### Volume per atom, formation energy and band gap across crystals of space group C2

The table below lists the volume per atom, formation energy and band gap of 17 crystals of space group C2. All values were calculated with PBEsol in Quantum ESPRESSO.

| crystal | volume per atom (Å³) | formation energy (eV/atom) | band gap (eV) |
|---|---|---|---|
| ZrSnSe2S2 | 29.086 | -0.6548 | 0.906 |
| Zn4Hg2Te4SeS | 27.505 | -0.3411 | 0.193 |
| Ga2In4SbAs5 | 27.279 | -0.1871 | 0.000 |
| Sc2BiSbS4 | 23.428 | -1.2556 | 0.000 |
| Ti4GeSnO12 | 17.682 | -2.5050 | 3.569 |
| Tl3Cu5O4 | 17.355 | -0.4371 | 0.817 |
| TaNbAl6 | 15.587 | -0.3779 | 0.000 |
| TaNb3P4 | 15.530 | -1.0918 | 0.000 |
| TaNbP2 | 15.486 | -1.0712 | 0.000 |
| ZrHfTi2Si6Ge2 | 15.343 | -0.5899 | 0.000 |
| YScHf2O7 | 15.035 | -3.5317 | 4.476 |
| Ti4Si7Ge | 13.995 | -0.6445 | 0.000 |
| La4SeSO12 | 13.812 | -2.6373 | 3.698 |
| Si3Pb3N8 | 12.918 | 0.0049 | 0.000 |
| Co4Rh3Ru5 | 12.402 | 0.0790 | 0.000 |
| Al2BBiO6 | 11.939 | -2.3680 | 3.474 |
| TaNb7C4N4 | 10.938 | -0.8236 | 0.000 |

The volume per atom ranges from 10.938 Å³ for TaNb7C4N4 to 29.086 Å³ for ZrSnSe2S2. There is no discernible relation between the formation energy and the volume per atom in these data. The mean volume per atom is 23.458 Å³ for the 4 crystals that contain sulfur. It is 15.499 Å³ for all other crystals in the table.

PBEsol usually gives band gaps that are smaller than those measured.